**Band gaps of crystals of space group I2_12_12_1 that contain arsenic**

Below are 12 crystals of space group I2_12_12_1 that contain arsenic. The band gaps in the table come from PBEsol calculations run in VASP. The mean atomic mass column needs no calculation, since it is fixed by the formula.

| crystal | band gap (eV) | mean atomic mass (u) |
|---|---|---|
| GaInSbAs | 0.0 | 95.3 |
| ZnSnSbAs | 0.0 | 95.2 |
| CdSnAsP | 0.0 | 84.3 |
| GaInAsP | 0.4 | 72.6 |
| ZnSiSbAs | 0.3 | 72.5 |
| ZnSnAsP | 0.3 | 72.5 |
| GaSbAsN | 0.0 | 70.1 |
| Al3AgAsPTe2 | 0.6 | 68.7 |
| ZnGeAsP | 0.8 | 61.0 |
| Al3InAs2P2 | 1.2 | 50.9 |
| ZnSiAsP | 1.0 | 49.8 |
| AlGaAsN | 1.1 | 46.4 |

Replacing one element by the next one down its group decreases the band gap at each step: ZnSiAsP 1.0 eV, ZnGeAsP 0.8 eV, ZnSnAsP 0.3 eV. The mean atomic mass and the band gap tend to move in opposite directions in this table.

Compare GaInAsP with GaSbAsN: at 72.6 u against 70.1 u, the mean atomic mass of GaInAsP is higher, while its band gap of 0.4 eV is larger than the 0.0 eV of GaSbAsN. Of these crystals, 3 contain aluminium. Their mean band gap is 1.0 eV, while the others have a mean of 0.3 eV.